## Results for point defects in crystals that contain aluminium: distance to the site's neighbours and change in volume per atom

For each of 10 point defects in crystals that contain aluminium, the table lists the distance to the site's neighbours and change in volume per atom. These are computed values, obtained with PET-OMat-S as implemented in UPET.

```json
[
  {"crystal": "Al3Ga2InAs6", "crystal structure": "P3m1", "defect": "16.7% C", "mean distance to neighbours (Å)": 2.27, "change in volume (%)": -8.42},
  {"crystal": "AlGa3PN3", "crystal structure": "Cm", "defect": "8.33% Zn", "mean distance to neighbours (Å)": 2.14, "change in volume (%)": -0.80},
  {"crystal": "Al3In2N5", "crystal structure": "R-3m", "defect": "Sc-doped, cell of 40 atoms", "mean distance to neighbours (Å)": 2.26, "change in volume (%)": -0.75},
  {"crystal": "BaAl2In2", "crystal structure": "Imm2", "defect": "25% Si", "mean distance to neighbours (Å)": 2.80, "change in volume (%)": -0.74},
  {"crystal": "AlGa2In3Sb6", "crystal structure": "Cm", "defect": "Hg-doped, cell of 24 atoms", "mean distance to neighbours (Å)": 2.81, "change in volume (%)": -0.57},
  {"crystal": "AlIn2P3", "crystal structure": "P3m1", "defect": "Hf-doped, cell of 24 atoms", "mean distance to neighbours (Å)": 2.51, "change in volume (%)": -0.10},
  {"crystal": "Al4AsP3", "crystal structure": "Pm", "defect": "6.25% Zn", "mean distance to neighbours (Å)": 2.42, "change in volume (%)": -0.02},
  {"crystal": "AlGa5Sb6", "crystal structure": "P3m1", "defect": "Si-doped, cell of 36 atoms", "mean distance to neighbours (Å)": 2.66, "change in volume (%)": 0.10},
  {"crystal": "AlTlAsP", "crystal structure": "P3m1", "defect": "12.5% Sn", "mean distance to neighbours (Å)": 2.76, "change in volume (%)": 1.15},
  {"crystal": "MgAl2O4", "crystal structure": "Cmcm", "defect": "Cd-doped, cell of 70 atoms", "mean distance to neighbours (Å)": 2.22, "change in volume (%)": 2.48}
]
```

Sorting the crystals by distance to the site's neighbours does not bring the change in volume per atom into any recognisable order. Of the crystals in the table, Cd-doped MgAl2O4 has the largest change in volume per atom (2.48 %) and Al3Ga2InAs6 with 16.7% C the smallest (-8.42 %).

Averaged over the 4 crystals that contain gallium, the change in volume per atom is -2.42 %. The remaining crystals give a mean of 0.34 %. Although Al3Ga2InAs6 with 16.7% C and Sc-doped Al3In2N5 agree closely in distance to the site's neighbours (2.27 Å, 2.26 Å), they differ clearly in change in volume per atom (-8.42 %, -0.75 %).